## Table of mean nearest-neighbour distance, formation energy and minimum direct gap for crystals of space group P3m1

Below are mean nearest-neighbour distance, formation energy and minimum direct gap of 11 crystals of space group P3m1. All values were calculated with LDA using CP2K 2026.2.

```
crystal	mean nearest-neighbour distance (Å)	formation energy (eV/atom)	minimum direct gap (eV)
GaB3P2N2	1.787	0.035	0.8
Si5Ge11	2.383	0.030	0.3
Si7Ge5	2.359	0.018	1.0
Si3GeC4	1.878	-0.088	3.4
Al2GaB3P6	2.079	-0.230	0.8
Ga5InN6	1.948	-0.664	0.9
AlGa5N6	1.920	-0.966	2.2
MgSiN2	1.772	-1.122	1.8
Al2GaB3N6	1.649	-1.164	3.7
ScAl2N3	1.907	-1.755	3.0
ScAlN2	1.922	-1.829	3.3
```

GaB3P2N2 has the highest formation energy in the table, 0.035 eV/atom, and ScAlN2 the lowest, -1.829 eV/atom. A higher formation energy tends to go with a smaller minimum direct gap in this set. Compare Si3GeC4 with MgSiN2: formation energy -0.088 eV/atom and -1.122 eV/atom, minimum direct gap 3.4 eV and 1.8 eV. Here the higher formation energy comes with the larger minimum direct gap. Si7Ge5 and Al2GaB3P6 also go against the tendency. The formation energy of Si7Ge5 is higher, 0.018 eV/atom compared with -0.230 eV/atom, while the minimum direct gap of Si7Ge5 is larger, 1.0 eV compared with 0.8 eV for Al2GaB3P6.